For 13 crystals of the CsCl type, elastic constant C11 and Young's modulus were calculated with r2SCAN in GPAW 26.7.0, and the table gives the results. Mean atomic masses come from the formulas, not from the calculations.

| crystal | C11 (GPa) | Young's modulus (GPa) | mean atomic mass (u) |
|---|---|---|---|
| ZnCu | 141.80 | 105.7 | 64.5 |
| AlRu | 344.42 | 296.6 | 64.0 |
| ZrZn | 154.04 | 136.6 | 78.3 |
| WMo | 515.99 | 368.3 | 139.9 |
| CsBr | 30.64 | 23.6 | 106.4 |
| TiZn | 151.12 | 144.0 | 56.6 |
| AlNi | 230.58 | 213.9 | 42.8 |
| HfRu | 406.62 | 275.8 | 139.8 |
| LiMg | 37.04 | 43.3 | 15.6 |
| LiHg | 47.96 | 46.8 | 103.8 |
| CsAu | 22.22 | 20.3 | 164.9 |
| MgRh | 190.03 | 163.4 | 63.6 |
| AlRh | 318.74 | 260.8 | 64.9 |

The Young's modulus is highest for WMo and lowest for CsAu. Broadly, Young's modulus rises with elastic constant C11. The tendency fails for ZrZn and TiZn: elastic constant C11 154.04 GPa against 151.12 GPa, Young's modulus 136.6 GPa against 144.0 GPa. The crystal with the higher elastic constant C11, ZrZn, has the lower Young's modulus. For the 3 crystals that contain aluminium, the Young's modulus averages 257.1 GPa. The remaining crystals average 132.8 GPa.